Calculated density of states near the Fermi level and work function of 11 films with (111) faces are collected in the table. All values were obtained with PBE in PySCF 2.15.1. The calculations start from structures previously relaxed with PBEsol.

| crystal | crystal structure | film | DOS within 0.2 eV of the Fermi level (states/eV per atom) | work function (eV) |
|---|---|---|---|---|
| Pt(111) | fcc | 15.9 Å | 1.874 | 5.69 |
| CoSi2(111) | – | 9 Å, Si at the surface | 0.712 | 5.17 |
| Ag(111) | fcc | 7.0 Å | 0.297 | 4.46 |
| Zr(111) | fcc | 10.3 Å | 1.583 | 4.45 |
| Al3Rh(111) | Cu3Au type | 8.9 Å | 0.399 | 4.42 |
| PtSn2(111) | – | 11 Å, Sn at the surface | 0.404 | 4.12 |
| W(111) | bcc | 10.9 Å | 0.468 | 4.10 |
| Mo(111) | bcc | 5.4 Å | 1.252 | 4.09 |
| Ta(111) | bcc | 5.7 Å | 1.107 | 3.76 |
| Nb2Mo9(111) | – | 10 Å, Nb at the surface | 1.000 | 3.61 |
| Ir(111) | fcc | 8.8 Å | 1.029 | 2.05 |

Ordering the crystals by work function does not produce a recognizable trend in the density of states near the Fermi level. W(111) and Mo(111) have nearly the same work function (4.10 eV and 4.09 eV) but clearly different values of the density of states near the Fermi level (0.468 states/eV per atom and 1.252 states/eV per atom).